Calculations with MACE-MPA-0 in MACE give the surface energy and mean nearest-neighbour distance of the 9 films with (110) faces collected in the table.

| crystal | crystal structure | film | surface energy (J/m²) | mean nearest-neighbour distance (Å) |
|---|---|---|---|---|
| CdS(110) | zinc blende | 10.5 Å | 0.333 | 2.53 |
| GdO(110) | zinc blende | 5.7 Å | 0.567 | 2.25 |
| ThGeO4(110) | I4_1/amd | 12.8 Å | 0.978 | 1.88 |
| TiAu2(110) | I4/mmm | 9.7 Å | 1.085 | 2.79 |
| MnInNi2(110) | Heusler | 4.3 Å | 1.182 | 2.52 |
| TaCrO4(110) | I4_1md | 4.6 Å | 1.196 | 1.89 |
| Al3Rh(110) | P4/mmm | 8.1 Å | 1.266 | 2.61 |
| NbRuSb(110) | half-Heusler | 8.7 Å | 1.660 | 2.62 |
| ZrTaC2(110) | P4/mmm | 9.2 Å | 1.935 | 2.22 |

Looking down the column for mean nearest-neighbour distance, we find the largest value for TiAu2(110) (2.79 Å) and the smallest for ThGeO4(110) (1.88 Å). Knowing the mean nearest-neighbour distance of a crystal in this table tells us little about its surface energy. Although CdS(110) and MnInNi2(110) are almost alike in mean nearest-neighbour distance (2.53 Å against 2.52 Å), they are clearly apart in surface energy, with 0.333 J/m² and 1.182 J/m².